The 8 point defects in crystals that contain silicon in the table below were treated with PBEsol in GPAW, and their calculated distance to the site's neighbours, substitution energy and change in volume per atom are listed.

```
crystal   crystal structure                                                                defect  mean distance to neighbours (Å)  substitution energy (eV)  change in volume (%)
SiGe             I2_12_12_1                                            Sb-doped, cell of 32 atoms                           2.5972                       0.9                  1.67
Si5Ge3                 P3m1                                            Sb-doped, cell of 32 atoms                           2.5952                       0.8                  1.77
Ba3SrSi8                R32                                            Ge-doped, cell of 24 atoms                           2.5025                      -0.1                  0.64
SnGeSiC                P3m1                                            Bi-doped, cell of 36 atoms                           2.4596                       1.3                  1.45
SiGe3                P6_3mc  As-doped, −1.6% biaxial strain in the (0001) plane, cell of 32 atoms                           2.4488                       0.5                  0.16
Si11Ge                 P3m1                                            As-doped, cell of 48 atoms                           2.4247                       0.3                 -0.13
Si5C3                 P-43m                                            Mn-doped, cell of 32 atoms                           2.2144                       2.4                 -0.73
SiC                  P6_3mc                                             B-doped, cell of 48 atoms                           1.9509                       2.0                  0.90
```

The distance to the site's neighbours and the change in volume per atom broadly increase together across the table. The comparison of As-doped SiGe3 with B-doped SiC runs counter to this trend. Although As-doped SiGe3 has the larger distance to the site's neighbours of the two (2.4488 Å against 1.9509 Å), its change in volume per atom is smaller (0.16 % against 0.90 %). At 2.5972 Å, the distance to the site's neighbours of Sb-doped SiGe is the largest in the set. The smallest value, 1.9509 Å, belongs to B-doped SiC. Defect energies refer to neutral defects and to atoms exchanged with the pure elements.